Let's start with the table. It has 11 crystals that contain carbon, and the Poisson's ratio and bulk modulus for each come from calculations with PET-OMAD-S in UPET 0.3.1.

```
crystal,structure,Poisson's ratio,bulk modulus (GPa)
Hf2TaVC2,Cm,0.2924,170.5
WMoC2,P-3m1,0.2179,358.9
Ti2VCN2,P-3m1,0.2517,278.7
HfNbC2,I4_1/amd,0.2445,252.6
HfTa4C5,C2/m,0.2666,291.0
GePb4C3,P-4m2,0.3092,69.4
TiTaSiC3,C222,0.3437,192.7
TiMoCN,P4/mmm,0.2784,262.5
Sn9C,Cm,0.3386,48.0
Ti2TaC2N,P-3m1,0.2355,266.6
InC,rock salt,0.2723,152.7
```

There's a tendency here in the other direction. Where the bulk modulus is higher, the Poisson's ratio is usually lower. Not every crystal fits, though. HfTa4C5 has a bulk modulus of 291.0 GPa against 252.6 GPa for HfNbC2, but its Poisson's ratio, at 0.2666, is higher than the 0.2445 of HfNbC2. We can write down one more exception with TiTaSiC3 and GePb4C3. The bulk modulus is higher for TiTaSiC3, 192.7 GPa compared with 69.4 GPa for GePb4C3. For Poisson's ratio, though, the value of TiTaSiC3, 0.3437, is higher than the value of GePb4C3, 0.3092.